The table lists the band gaps of 6 crystals of space group Pmc2_1, calculated with LDA in FLEUR MaX-R8.1. All structures were first relaxed with rev-vdW-DF2 and then used for these calculations. The column of mean atomic mass is fixed by the composition and does not depend on the calculations.

```
crystal  band gap (eV)  mean atomic mass (u)
GeSnTe2            0.0                111.63
GeSnSe2            0.5                 87.32
GeSnSeS            0.4                 75.59
Sn2SeS             0.6                 87.11
GeSnS2             0.9                 63.86
Ge2SeS             0.8                 64.07
```

The band gap broadly decreases as the mean atomic mass increases across the table. Compared with GeSnSeS, GeSnSe2 has a higher mean atomic mass (87.32 u against 75.59 u) but a larger band gap (0.5 eV against 0.4 eV), contrary to the trend.